Calculations with PBE in VASP give the electron affinity, minimum direct gap and ionisation energy of the 12 films that contain germanium shown in the table.

| crystal | crystal structure | film | electron affinity (eV) | minimum direct gap (eV) | ionisation energy (eV) |
|---|---|---|---|---|---|
| CaGaGeH(11-20) | P3m1 | 10.4 Å | 3.6 | 0.709 | 4.16 |
| Si2Ge(100) | C2/m | 17.7 Å, H-capped | 3.7 | 0.886 | 4.53 |
| Si4Ge2SnC3(11-20) | R3m | 3.5 Å | 4.0 | 0.670 | 4.63 |
| Si4Ge(100) | C2/m | 16.9 Å, H-capped | 3.8 | 0.961 | 4.67 |
| GeSiC2(110) | I-42d | 9.5 Å, H-capped | 2.6 | 2.180 | 4.81 |
| Sc2GeTe3Se(100) | Imm2 | 5.8 Å | 4.1 | 1.273 | 4.93 |
| Ge3TeSeS(010) | Cm | 8.0 Å | 4.2 | 0.985 | 4.94 |
| ZnGeAs2(110) | I-42d | 8.1 Å | 4.5 | 0.877 | 4.94 |
| Zn3Si2GeN6(10-10) | P31m | 14.0 Å | 4.5 | 0.435 | 4.96 |
| HfGeO4(10-10) | P6_3mc | 5.2 Å | 4.7 | 1.040 | 5.69 |
| GeSe2(110) | I-42d | 8.5 Å | 4.6 | 1.517 | 6.11 |
| Si2GeN4(100) | P2_1/m | 13.5 Å | 5.8 | 1.655 | 6.79 |

Crystals with a higher ionisation energy generally have a larger electron affinity. Although the ionisation energy of GeSiC2(110) is higher than that of Si2Ge(100) (4.81 eV against 4.53 eV), its electron affinity is smaller (2.6 eV against 3.7 eV).